# Crystals of three elements compared by elastic constant C11 and Young's modulus

Here are 14 crystals of three elements with their elastic constant C11 and Young's modulus. Every value comes from a PBEsol calculation in the unnamed code.

```
crystal           C11 (GPa)  Young's modulus (GPa)
MgGa2Se4 (I-4)         51.0                  48.63
GaInSb2 (P3m1)         78.0                  59.77
YCdPd (P-62m)         130.6                  67.11
InNiAu2 (I-4m2)       174.2                  78.09
Ga3As2P (P3m1)        143.6                 114.87
YGaN2 (R-3m)          320.3                 128.26
V6GeSn (Pm-3)         266.8                 132.41
ThAl4C4 (I4/m)        313.2                 260.83
AlWN2 (P3m1)          388.0                 272.46
AgRhIr2 (P3m1)        513.1                 293.51
VWO4 (I-4m2)          733.2                 311.30
YB2C2 (P4/mbm)        537.5                 321.76
NbIrRu2 (P4/mmm)      461.8                 425.19
Ti4CN3 (P4/mmm)       556.0                 504.65
```

Crystals with a higher elastic constant C11 tend to have a higher Young's modulus as well, though not in every case. Compare VWO4 and NbIrRu2. The elastic constant C11 of VWO4 is higher (733.2 GPa against 461.8 GPa), but its Young's modulus is lower (311.30 GPa against 425.19 GPa). Split the table: the 3 crystals that contain carbon average 362.41 GPa in Young's modulus, the remaining ones 175.60 GPa.